## Change in volume per atom and distance to the site's neighbours across a set of point defects in crystals that contain strontium

The table lists change in volume per atom and distance to the site's neighbours for 11 point defects in crystals that contain strontium, all calculated with MACE-MPA-0 in MACE.

| crystal | crystal structure | defect | change in volume (%) | mean distance to neighbours (Å) |
|---|---|---|---|---|
| Sr4Sb2O | I4/mmm | 25% Bi | −2.48 | 2.44 |
| BaSr | CsCl type | Na-doped, cell of 32 atoms | −1.00 | 4.11 |
| SrAuSi3 | I4mm | Pd-doped, cell of 25 atoms | −0.92 | 2.47 |
| SrInCdSb2 | P3m1 | 8.33% Sn | −0.80 | 2.95 |
| SrAl4 | I4/mmm | 5% Ge | −0.46 | 2.66 |
| K5Sr2As3 | I4/mmm | Se-doped, cell of 30 atoms | −0.27 | 3.70 |
| SrIr2 | cubic Laves | 25% Ru | 0.15 | 2.72 |
| BaSrTi2O6 | I4mm | Nb-doped, cell of 30 atoms | 0.71 | 2.02 |
| Sr2Cu6P5 | I4/mmm | As-doped, cell of 26 atoms | 1.42 | 2.55 |
| SrAl2InAs | P3m1 | Sb-doped, cell of 30 atoms | 1.62 | 2.88 |
| SrCuSeF | P4/nmm | Sb-doped, cell of 32 atoms | 2.37 | 2.55 |

Looking at the change in volume per atom alone, the range runs from −2.48 % for Sr4Sb2O with 25% Bi to 2.37 % for Sb-doped SrCuSeF. Comparing the distance to the site's neighbours with the change in volume per atom row by row gives no clear pattern.